# Comparing maximum shift of a host atom, outward shift of the neighbours, defect formation energy and maximum atomic spin moment across point defects in crystals that contain chromium

The table lists 19 point defects in crystals that contain chromium together with their maximum shift of a host atom, outward shift of the neighbours, defect formation energy and maximum atomic spin moment. All values were calculated with PBE in the unnamed plane-wave code.

| crystal | crystal structure | defect | max. shift of a host atom (Å) | mean outward shift of neighbours (Å) | defect formation energy (eV) | max. spin moment of an atom (μB) |
|---|---|---|---|---|---|---|
| LiCrSi2O6 | C2/c | Si vacancy, cell of 39 atoms | 1.8 | 0.200 | 8.707 | 2.2 |
| CrAl3Cd2S8 | R-3m | S vacancy (next to 3 Al and 1 Cd), cell of 27 atoms | 1.1 | -0.226 | 2.843 | 2.7 |
| Cr2CdS4 | spinel | S vacancy, cell of 27 atoms | 1.1 | -0.253 | 2.676 | 2.8 |
| CrAgSe2 | R3m | Ag-on-Cr antisite, +1% biaxial strain in the (0001) plane, cell of 28 atoms | 0.8 | 0.171 | 1.769 | 2.8 |
| KCrP2S7 | C2 | S vacancy (site 4 of 4), cell of 32 atoms | 0.4 | -0.219 | 1.047 | 2.6 |
| ZnCr2O4 | I4_1/amd | O vacancy, cell of 27 atoms | 0.4 | -0.124 | 4.498 | 2.4 |
| CrAgTe2 | R3m | Te-on-Cr antisite, cell of 28 atoms | 0.4 | 0.190 | 1.399 | 3.1 |
| NaLiCr2O4 | P-1 | Cr vacancy, cell of 31 atoms | 0.2 | 0.158 | 3.581 | 2.3 |
| CrSb2 | I4/mcm | Sb-on-Cr antisite, cell of 24 atoms | 0.2 | 0.143 | 1.357 | 2.5 |
| Cr4AlCuS8 | F-43m | Cr vacancy, cell of 27 atoms | 0.2 | 0.074 | 3.056 | 2.6 |
| ZrHfCrN3 | P3m1 | Cr-on-Zr antisite, cell of 36 atoms | 0.1 | -0.082 | 2.939 | 2.3 |
| NbCrW2P2 | P4mm | Cr-on-P antisite (next to 1 Nb, 8 P and 5 W), cell of 24 atoms | 0.1 | -0.011 | 1.878 | 2.1 |
| HfTaCr4N6 | P3m1 | Cr-on-Ta antisite, cell of 48 atoms | 0.1 | -0.051 | 1.019 | 1.7 |
| SrCrO3 | cubic perovskite | Sr vacancy, cell of 39 atoms | 0.1 | 0.011 | 6.396 | 1.2 |
| CaCrO4 | I4_1/amd | Ca vacancy, cell of 35 atoms | 0.1 | 0.058 | 10.857 | 0.1 |
| Cr3Fe3Ge2 | P-6m2 | Ge vacancy (site 1 of 2), cell of 23 atoms | 0.1 | -0.051 | 2.884 | 2.0 |
| NbCr2 | cubic Laves | Cr-on-Nb antisite, cell of 24 atoms | 0.0 | -0.026 | 1.137 | 2.3 |
| CrMoCN | Pmm2 | Mo-on-Cr antisite, cell of 32 atoms | 0.0 | 0.038 | -0.046 | 0.1 |
| Ti4CrFe2Ni | R3m | Cr-on-Ni antisite, cell of 32 atoms | 0.0 | -0.001 | 0.852 | 1.5 |

The outward shift of the neighbours is largest for the Si vacancy in LiCrSi2O6 (0.200 Å) and smallest for the S vacancy in Cr2CdS4 (-0.253 Å). The outward shift of the neighbours does not follow the defect formation energy in any obvious way. Neither one rises or falls with the other across the table.

These defect energies are for neutral defects. The atoms that are added or removed are exchanged with the pure elements.